## Results on minimum direct gaps for crystals of space group P6_3mc

Calculations with mBJ in VASP 6.6.1 have now been completed for 8 crystals of space group P6_3mc, and the table presents the resulting minimum direct gaps. The geometries were not relaxed in the present calculations. They had been relaxed earlier with r2SCAN. It should be stated that the mean atomic mass follows from the formula alone and is not a calculated quantity.

\begin{tabular}{lrr}
\hline
crystal & mean atomic mass (u) & minimum direct gap (eV) \\
\hline
SrGeO3 & 42 & 5.684 \\
Al2BN3 & 18 & 5.593 \\
MgS & 28 & 5.063 \\
SrSnO3 & 51 & 4.511 \\
CaAlAsO & 39 & 3.581 \\
SrPbO3 & 69 & 2.961 \\
CdS & 72 & 2.649 \\
Zn2CdSe3 & 80 & 2.264 \\
\hline
\end{tabular}

- The table shows a tendency for the minimum direct gap to decrease as the mean atomic mass increases, though not without exceptions.
- SrGeO3 and MgS form an exception: the higher mean atomic mass belongs to SrGeO3 (42 u, compared with 28 u), whereas its minimum direct gap (5.684 eV) is larger than that of MgS (5.063 eV).
- In the series SrGeO3 5.684 eV, SrSnO3 4.511 eV, SrPbO3 2.961 eV, only one element changes, moving down a single group of the periodic table, and the minimum direct gap falls at each step.
- The values of minimum direct gap are bounded by those of SrGeO3 and Zn2CdSe3, at 5.684 eV and 2.264 eV respectively.